# The work function and density of states near the Fermi level of films that contain silver

The table lists the work function and density of states near the Fermi level of 12 films that contain silver, calculated with PBE in GPAW. The calculations start from structures relaxed earlier with PBEsol.

| crystal | crystal structure | film | work function (eV) | DOS within 0.2 eV of the Fermi level (states/eV per atom) |
|---|---|---|---|---|
| Ca2AgGe(010) | Amm2 | 3.9 Å | 2.311 | 0.62 |
| Li2CdAg(110) | – | 9 Å, Ag at the surface | 3.766 | 0.53 |
| AlAg(11-20) | WC type | 5.8 Å | 4.019 | 0.32 |
| Ag6Au(11-20) | R-3 | 7.6 Å | 4.106 | 0.25 |
| ScZn2Ag3(110) | – | 7 Å, Zn at the surface | 4.108 | 0.60 |
| VNiAg(001) | – | 8 Å, Ag at the surface | 4.376 | 0.86 |
| Al2CuAg(110) | P4mm | 6.0 Å | 4.376 | 0.36 |
| CuAg2Sn(100) | Pmn2_1 | 6.9 Å | 4.446 | 0.32 |
| Cu2AgSn(100) | – | 9 Å, Sn at the surface | 4.476 | 0.30 |
| Ag2F(11-20) | CdI2 type | 5.9 Å | 4.618 | 0.13 |
| InAgSe2(100) | P4/nmm | 5.9 Å | 4.712 | 0.59 |
| AgSe(110) | zinc blende | 12.4 Å | 5.812 | 0.92 |

No crystal in the table exceeds the density of states near the Fermi level of AgSe(110) (0.92 states/eV per atom), and none falls below that of Ag2F(11-20) (0.13 states/eV per atom). The values of density of states near the Fermi level and work function in the table appear unrelated.